We calculated the electron affinity, band gap and ionisation energy of 14 films that contain aluminium with RPBE, using GPAW 26.7.0, and collected the results in the table below. The crystal structures had been relaxed with PBEsol before these calculations.

| crystal | crystal structure | film | electron affinity (eV) | band gap (eV) | ionisation energy (eV) |
|---|---|---|---|---|---|
| Sc2Al5Ga3N10(11-20) | – | 8 Å, Sc at the surface | 1.94 | 2.307 | 4.243 |
| Al2O3(0001) | R-3c | 4.3 Å | 2.00 | 3.347 | 5.352 |
| GaAlN2(11-20) | P3m1 | 4.7 Å | 3.59 | 1.723 | 5.317 |
| GaAlP2(11-20) | R3m | 5.8 Å | 5.00 | 0.504 | 5.506 |
| Al5As2P3(100) | Imm2 | 7.9 Å | 4.20 | 1.347 | 5.549 |
| NaAlSi(100) | P4/nmm | 4.1 Å | 2.71 | 0.424 | 3.132 |
| AlAs(11-20) | wurtzite | 10.0 Å | 3.63 | 1.620 | 5.247 |
| AlGa2Sb2P(11-20) | P3m1 | 6.3 Å | 4.72 | 0.157 | 4.879 |
| AlFeF5(100) | Immm | 3.6 Å | 4.05 | 0.708 | 4.756 |
| Al3BiAs2(100) | I-4m2 | 8.3 Å | 3.87 | 0.447 | 4.313 |
| AlGa2AsP2(11-20) | P3m1 | 9.8 Å | 4.22 | 0.930 | 5.151 |
| AlInAsP(010) | Cc | 12.2 Å | 3.83 | 1.291 | 5.118 |
| AlN(11-20) | P6_3/mmc | 9.9 Å | 2.43 | 2.111 | 4.540 |
| AlIn2P3(010) | Imm2 | 6.1 Å | 4.46 | 0.695 | 5.152 |

Among these crystals, the band gap was largest for Al2O3(0001), with 3.347 eV, and smallest for AlGa2Sb2P(11-20), with 0.157 eV. In general, a larger electron affinity went together with a smaller band gap, although not in every case. The tendency did not hold for Al5As2P3(100) compared with NaAlSi(100): with a larger electron affinity (4.20 eV against 2.71 eV), Al5As2P3(100) had a larger band gap, 1.347 eV against 0.424 eV. A second deviation was observed for AlGa2AsP2(11-20), whose electron affinity of 4.22 eV exceeded the 3.87 eV of Al3BiAs2(100), and whose band gap of 0.930 eV was nonetheless larger than that of Al3BiAs2(100) (0.447 eV). Averaged over the 3 crystals that contain nitrogen, the band gap was 2.047 eV. The remaining crystals averaged 1.043 eV.